Crystals that contain tellurium: density of states near the Fermi level, net spin moment per atom and mean nearest-neighbour distance

Tabulated are calculated density of states near the Fermi level, net spin moment per atom and mean nearest-neighbour distance (PBE+D3(BJ), VASP) for 7 crystals that contain tellurium.

\begin{tabular}{lrrrr}
\hline
crystal & structure & DOS within 0.2 eV of the Fermi level (states/eV per atom) & net moment per atom (μB) & mean nearest-neighbour distance (Å) \\
\hline
Ce2TeI2 & R-3m & 2.59 & 0.46 & 3.14 \\
Mn2Sb2Te5 & P-3m1 & 0.28 & 1.07 & 2.90 \\
ZrHfVTe6 & Cm & 0.58 & 0.17 & 2.80 \\
TiPt2Te5Se & P3m1 & 0.42 & 0.05 & 2.68 \\
TiMoTe2S2 & P-6m2 & 0.66 & 0.04 & 2.58 \\
ReWTe2S2 & Pm & 0.44 & 0.02 & 2.50 \\
TiMoTeS3 & P3m1 & 0.61 & 0.06 & 2.47 \\
\hline
\end{tabular}

The net spin moment per atom is largest for Mn2Sb2Te5, at 1.07 μB, and smallest for ReWTe2S2, at 0.02 μB. A larger mean nearest-neighbour distance tends to go with a larger net spin moment per atom. An exception is TiMoTe2S2: its mean nearest-neighbour distance is larger than that of TiMoTeS3 (2.58 Å against 2.47 Å), yet its net spin moment per atom is smaller (0.04 μB against 0.06 μB). Crystals that contain sulfur (3 in total) average 0.04 μB in net spin moment per atom, the others 0.44 μB.